This brief records the density and minimum direct gap calculated for 15 crystals that contain strontium. All values came from LDA calculations run in VASP 6.6.1.

| crystal | structure | density (g/cm³) | minimum direct gap (eV) |
|---|---|---|---|
| SrZn2As2 | P-3m1 | 5.8 | 0.31 |
| SrAlGeH | P3m1 | 4.3 | 1.35 |
| Ba2SrTi3O9 | P4mm | 6.0 | 2.02 |
| SrSnO3 | I4/mcm | 6.5 | 2.12 |
| SrCaTe2 | R-3m | 4.9 | 2.26 |
| SrCaTi2O6 | Imm2 | 4.8 | 2.28 |
| SrCaSn2O6 | Imm2 | 6.1 | 2.44 |
| Sr2ZrHfS2O4 | I4/m | 5.8 | 2.53 |
| SrCaS2 | R-3m | 3.4 | 2.69 |
| SrZr2PbO6 | P4/mmm | 6.9 | 3.14 |
| SrCaO2 | R-3m | 4.5 | 3.35 |
| BaSrZrHfO6 | Pmmm | 7.0 | 3.42 |
| SrZrO3 | cubic perovskite | 5.5 | 3.52 |
| SrZrAl2O6 | R32 | 5.5 | 3.60 |
| Sr3ZrHf2O9 | P4/mmm | 7.0 | 3.68 |

No clear relation between the density and the minimum direct gap appeared in this table.

Calculations of this kind left open whether all these crystals can be made. Several of them are known only as computed structures.